For 7 crystals that contain magnesium, we calculated the formation energy and mean nearest-neighbour distance with PBEsol, using VASP. The results are collected in the table below.

```
crystal               formation energy (eV/atom)  mean nearest-neighbour distance (Å)
MgZn4CdO6 (Cm)                           −1.6114                                 1.99
Mg2CrMoN4 (P-3m1)                        −0.9738                                 2.07
Mg3Zn3Se4S2 (Pmn2_1)                     −0.9803                                 2.42
Mg8Ge3Pb (Pm-3m)                         −0.2217                                 2.79
BaMg3S4 (Pm-3m)                          −1.3215                                 2.81
MgCd (R-3m)                              −0.0653                                 3.02
Mg5In (R32)                              −0.0521                                 3.15
```

The values of the formation energy span a range between MgZn4CdO6, at −1.6114 eV/atom, and Mg5In, at −0.0521 eV/atom. Crystals with a higher formation energy tend to have a larger mean nearest-neighbour distance as well, although the trend is not strict. An example that departs from the trend is Mg2CrMoN4. Its formation energy of −0.9738 eV/atom lies above the −1.3215 eV/atom of BaMg3S4, yet its mean nearest-neighbour distance is smaller: 2.07 Å against 2.81 Å.

It should be kept in mind that these calculations do not establish whether every crystal listed can be made. Some exist only on paper.